SIESTA 5.4.2 calculations with PBE gave the formation energies of the 9 crystals of space group Pm-3 tabulated below. Unlike the other columns, the mean atomic mass comes from the formula alone.

```
crystal  mean atomic mass (u)  formation energy (eV/atom)
Ta6HgSn                   176                       0.084
Nb6HgSn                   110                      −0.050
AlW6Si                    145                      −0.058
Hf6GaPb                   168                      −0.055
Mn6AlSi                    48                      −0.148
V6PtSi                     66                      −0.446
Cr6AlSi                    46                      −0.166
Nb6BiSb                   111                      −0.097
Ta6GaPb                   170                       0.169
```

The formation energy mostly follows the mean atomic mass, being higher in crystals whose mean atomic mass is higher. Against this, AlW6Si has a higher mean atomic mass than Nb6HgSn (145 u against 110 u) but a lower formation energy (−0.058 eV/atom against −0.050 eV/atom).

The formation energy averages −0.205 eV/atom among the 4 crystals that contain silicon and 0.010 eV/atom among the others. Ta6GaPb has the highest formation energy in the table (0.169 eV/atom), V6PtSi the lowest formation energy (−0.446 eV/atom).